Calculations with optB88-vdW in SIESTA gave the density and mean nearest-neighbour distance listed here for 12 crystals that contain gallium. Unlike the other columns, the mean atomic mass was fixed by the formula alone.

```
crystal     structure  density (g/cm³)  mean atomic mass (u)  mean nearest-neighbour distance (Å)
AlGaInSb3        P3m1             4.89                  96.1                                2.741
GaInTeSe2          Cm             5.72                  94.0                                2.697
Ga2TeSe            Cm             4.99                  86.5                                2.541
LuAlGa2Se6         R3             5.64                  81.5                                2.567
Ga2In2As3P        R3m             4.92                  78.1                                2.542
GaInAsP            Pm             4.76                  72.6                                2.475
TiGa3          I4/mmm             6.60                  64.3                                2.695
GaInP2            R3m             4.24                  61.6                                2.454
Ga2AsP          P-4m2             4.49                  61.3                                2.445
ScGaIn2O6          R3             6.03                  44.0                                2.051
Al2GaAsP2        P3m1             3.25                  43.4                                2.419
NbGaO4          P-4m2             5.92                  37.8                                1.951
```

No clear relation between density and mean nearest-neighbour distance showed up in this table. At the top of the range in density stood TiGa3 with 6.60 g/cm³, and at the bottom Al2GaAsP2 with 3.25 g/cm³.